The table lists Debye temperature and volume per atom for 11 crystals that contain phosphorus. We compute all values with PBEsol in VASP 6.6.1.

```
crystal               elastic Debye temperature (K)  volume per atom (Å³)
Al2GaPN2 (Cm)                                 639.9                 13.38
B4BiP3 (Amm2)                                 636.7                 13.48
TaNbP2 (Cm)                                   481.0                 15.50
CaRh2P2 (I4/mmm)                              462.0                 15.30
CaZn2P2 (P-3m1)                               425.4                 18.53
AlGaAsP (I2_12_12_1)                          403.5                 21.50
Ca3GeP (Pm-3m)                                324.2                 30.19
GaSb3P4 (Cm)                                  272.2                 21.21
Cd2Sn2AsP3 (C2)                               266.9                 25.78
GaIn3Sb2P2 (Amm2)                             244.2                 28.34
In3SbP2 (P3m1)                                243.0                 28.27
```

The Debye temperature and the volume per atom tend to move in opposite directions: a higher Debye temperature usually comes with a smaller volume per atom. Compare Ca3GeP with Cd2Sn2AsP3: the Debye temperature of Ca3GeP is higher (324.2 K against 266.9 K), and still its volume per atom is larger, at 30.19 Å³ against 25.78 Å³. The volume per atom spans from 13.38 Å³ for Al2GaPN2 to 30.19 Å³ for Ca3GeP. We split the table: 3 crystals contain antimony and average 25.94 Å³ for the volume per atom, the remaining ones 19.21 Å³.